**Change in volume per atom, substitution energy and distance to the site's neighbours of point defects in crystals that contain niobium**

For 12 point defects in crystals that contain niobium, the change in volume per atom, substitution energy and distance to the site's neighbours given here were calculated with MACE-MPA-0, using MACE 0.3.16.

```
crystal   crystal structure                      defect  change in volume (%)  substitution energy (eV)  mean distance to neighbours (Å)
NbN                 WC type  Co-doped, cell of 36 atoms                  -0.6                       3.1                             2.29
Nb3Al                 Pm-3n   W-doped, cell of 32 atoms                  -0.7                       0.1                             3.01
NbAlCo2             Heusler  Ga-doped, cell of 32 atoms                   0.1                       0.4                             2.59
Nb2SnC             P6_3/mmc   B-doped, cell of 32 atoms                   0.2                       0.0                             2.27
Ba3Nb2O8               R-3m  Ge-doped, cell of 26 atoms                  -2.9                       4.2                             1.79
Nb3Pb                 Pm-3n  Al-doped, cell of 32 atoms                  -1.1                      -1.3                             2.88
Ti2NbN3               P-3m1   O-doped, cell of 24 atoms                   0.9                      -1.7                             2.22
YNbO4                  P2/c   N-doped, cell of 24 atoms                   0.3                       4.6                             1.94
Nb2CN                 P-6m2  Cl-doped, cell of 48 atoms                   1.5                       0.7                             2.40
Nb2AsC             P6_3/mmc  Bi-doped, cell of 32 atoms                   2.1                       1.9                             2.84
TaNbWSi6                 P2  Ga-doped, cell of 36 atoms                   0.5                       0.7                             2.84
NbCoSb         half-Heusler  Sn-doped, cell of 24 atoms                   0.2                      -0.2                             2.62
```

Among these crystals, Bi-doped Nb2AsC has the largest change in volume per atom, at 2.1 %, and Ge-doped Ba3Nb2O8 the smallest, at -2.9 %. For the crystals listed, the change in volume per atom and the distance to the site's neighbours appear to be unrelated in any clear way. For the 3 crystals in the table that contain carbon, the mean change in volume per atom comes to 1.3 %. The remaining crystals have a mean of -0.4 %. These are neutral defects, and the energies assume that atoms are exchanged with the pure elements.